The 10 crystals of two elements in the table are listed with their volume per atom and band gap. These were obtained from calculations with PBE+SOC in the unnamed plane-wave code.

\begin{tabular}{lrrr}
\hline
crystal & structure & volume per atom (Å³) & band gap (eV) \\
\hline
KBr & rock salt & 37.6 & 4.2 \\
BiTe3 & R3m & 33.5 & 0.0 \\
CdS & zinc blende & 26.0 & 1.0 \\
MgSe & rock salt & 20.9 & 1.6 \\
GaAs & Pmm2 & 19.9 & 0.0 \\
GaAs & Imm2 & 19.4 & 0.0 \\
PbF2 & fluorite & 18.0 & 4.0 \\
TiAu & Pmma & 16.9 & 0.0 \\
ZrO2 & P4\_2/nmc & 11.5 & 4.1 \\
ZrB2 & P6/mmm & 10.3 & 0.0 \\
\hline
\end{tabular}

For these crystals, the band gap gives no clear indication of the volume per atom.